# Table of density of states near the Fermi level, lattice parameter a and Fermi velocity for crystals of the CsCl type

The calculations used HISS as implemented in the unnamed code. They were carried out for 6 crystals of the CsCl type. The table gives the resulting density of states near the Fermi level, lattice parameter a and Fermi velocity. Unlike the other columns, the mean atomic mass is fixed by the formula.

```
crystal  DOS within 0.2 eV of the Fermi level (states/eV per atom)  mean atomic mass (u)   a (Å)  mean Fermi velocity (×10⁵ m/s)
GaCo                                                          0.24                 64.33  2.8184                           3.768
AlNi                                                          0.27                 42.84  2.8550                          10.508
AlRu                                                          0.55                 64.03  2.9627                           7.211
CuPd                                                          0.18                 84.98  3.0011                          11.110
NiSn                                                          0.35                 88.70  3.1381                           8.131
TaPd                                                          1.17                143.69  3.2059                           4.204
```

TaPd has the largest lattice parameter a of the table, 3.2059 Å. GaCo has the smallest, 2.8184 Å. Crystals with a higher mean atomic mass mostly have a larger lattice parameter a as well. An exception appears with GaCo and AlNi. With 64.33 u, GaCo has the higher mean atomic mass, while AlNi has 42.84 u. The lattice parameter a of GaCo, 2.8184 Å, is smaller than the 2.8550 Å of AlNi.